# The band gaps of crystals of space group Fm-3m

For 15 crystals of space group Fm-3m, we collect here the band gaps as calculated with r2SCAN+rVV10 using the unnamed code. The mean atomic mass is not a calculated result but follows directly from the chemical formula.

| crystal | mean atomic mass (u) | band gap (eV) |
|---|---|---|
| K3GaF6 | 30.1 | 6.98 |
| AlN | 20.5 | 5.54 |
| SrHfBr6 | 93.2 | 3.34 |
| ScAlH6 | 9.7 | 2.71 |
| Rb2TiCl6 | 47.9 | 2.41 |
| K2PtCl6 | 54.0 | 1.95 |
| BaTeH6 | 33.9 | 1.58 |
| CdS | 72.2 | 0.73 |
| SnSe | 98.8 | 0.38 |
| GeTe | 100.1 | 0.12 |
| CdSe | 95.7 | 0.01 |
| Ti3Al | 42.6 | 0.00 |
| InSb | 118.3 | 0.00 |
| BiTe | 168.3 | 0.00 |
| TaN | 97.5 | 0.00 |

There is a general trend for the band gap to be smaller where the mean atomic mass is higher. Not every crystal follows this pattern. Compare SnSe and Ti3Al, whose mean atomic mass values are 98.8 u and 42.6 u, respectively. Although the mean atomic mass of SnSe is higher, its band gap (0.38 eV) is larger than that of Ti3Al (0.00 eV). SrHfBr6 and BaTeH6 also go against the tendency. With 93.2 u, SrHfBr6 has the higher mean atomic mass of the two (BaTeH6: 33.9 u), but its band gap of 3.34 eV is larger than the 1.58 eV found for BaTeH6.